### Films that contain aluminium: computed density of states near the Fermi level and work function

The density of states near the Fermi level and work function of 16 films that contain aluminium, calculated at the PBE level with VASP, are listed in the table.

```
crystal           crystal structure                     film  DOS within 0.2 eV of the Fermi level (states/eV per atom)  work function (eV)
Al6CoNi3Ru2(010)               Cmmm                   18.7 Å                                                       0.43                4.84
AlPt(110)                    P4/mmm                   13.7 Å                                                       0.33                4.82
Al5NiPt2Ru2(110)               P4mm                    8.7 Å                                                       0.48                4.79
V3Al2Fe5(110)                     –  10 Å, Al at the surface                                                       0.58                4.69
Al3Ru5Ge2(110)                    –  11 Å, Ge at the surface                                                       0.82                4.66
Al3CoNiPt(110)                 C2/m                    4.9 Å                                                       0.52                4.59
AlNi2Sb(100)                 Pmn2_1                    3.9 Å                                                       0.85                4.44
TiTaAlC(10-10)                P-3m1                    5.3 Å                                                       0.72                4.38
Mn2AlSb(001)                   P2_1                    4.9 Å                                                       0.62                4.35
NbAl3(100)                        –   8 Å, Al at the surface                                                       0.60                4.33
TaAl3(100)                   I4/mmm                    3.9 Å                                                       1.02                4.27
Ti2Al(11-20)                      –   9 Å, Al at the surface                                                       1.35                4.27
NbAl5(10-10)                 P6_322                    4.3 Å                                                       0.82                4.15
AlGeAsSe(110)                P4/mmm                   16.4 Å                                                       0.21                4.10
Zr2AlInC2N2(110)                  –   9 Å, Al at the surface                                                       0.23                3.95
HfNbAlC(11-20)                P-3m1                    6.4 Å                                                       0.68                3.36
```

- Within this table, the work function shows no systematic dependence on the density of states near the Fermi level.
- The work functions range from 3.36 eV for HfNbAlC(11-20) to 4.84 eV for Al6CoNi3Ru2(010).
- When the crystals are divided according to whether they contain carbon, mean work functions of 3.90 eV (for the 3 that do) and 4.48 eV (for the others) are obtained.